The following 7 crystals of space group Cm that contain arsenic are listed with their volume per atom and maximum atomic spin moment, as calculated in VASP with PBE. Mean atomic mass is fixed by the formula and is not a calculated quantity.

```
crystal      mean atomic mass (u)  volume per atom (Å³)  max. spin moment of an atom (μB)
TiAlIn4As5P                 78.31                  27.3                              0.76
NaSr2MnAs3                  68.28                  26.0                              3.47
Ni4Ge3As9                   70.44                  18.3                              0.00
V3Pd2RuAs3                  76.83                  15.2                              1.69
MnSnSbAsO8                  41.53                  14.1                              4.29
Mn7CrAs4P2                  57.01                  13.5                              2.60
MnFeAs2O6                   35.66                  13.4                              3.85
```

The table shows a tendency toward a lower mean atomic mass in crystals with a larger maximum atomic spin moment. Against the tendency: maximum atomic spin moment 0.76 μB for TiAlIn4As5P and 0.00 μB for Ni4Ge3As9, mean atomic mass 78.31 u and 70.44 u. The mean atomic mass of TiAlIn4As5P is thus higher despite its larger maximum atomic spin moment.